Here 14 films with (11-20) faces are set out with their net spin moment per atom, work function and surface energy. None of these figures is measured: each was computed with PBE in Quantum ESPRESSO.

```
crystal         crystal structure   film  net moment per atom (μB)  work function (eV)  surface energy (J/m²)
FeNi2Pt(11-20)              P-6m2  3.9 Å                      1.23                 4.7                    2.0
Ni3Ir(11-20)                 R-3m  6.5 Å                      0.57                 4.6                    2.3
LiCrSeS(11-20)                R3m  5.4 Å                      0.75                 4.6                    0.8
BaMnO3(11-20)            P6_3/mmc  8.6 Å                      0.58                 4.5                    0.7
CoRh(11-20)               WC type  5.3 Å                      1.51                 4.5                    2.3
CrSb(11-20)             NiAs type  6.0 Å                      1.52                 4.5                    1.1
NiCu(11-20)                  R-3m  3.8 Å                      0.29                 4.5                    2.0
Co2Rh(11-20)            CdI2 type  5.2 Å                      1.56                 4.4                    2.2
CoNiCu(11-20)                P3m1  5.0 Å                      0.85                 4.4                    2.1
VMnBi2(11-20)               P-3m1  6.3 Å                      1.46                 4.3                    0.8
MnCoPb(11-20)            P6_3/mmc  6.7 Å                      1.65                 4.2                    0.9
Mn2BiSb(11-20)              P-6m2  6.3 Å                      1.79                 4.2                    0.8
TiNbN2(11-20)               P-6m2  7.3 Å                      0.06                 4.0                    2.5
NaFeO2(11-20)                R-3m  7.6 Å                      1.05                 3.3                    0.7
```

The net spin moment per atom does not follow the work function in any obvious way here. At one end of the range of net spin moments per atom stands Mn2BiSb(11-20), with 1.79 μB. At the other end is TiNbN2(11-20), with 0.06 μB.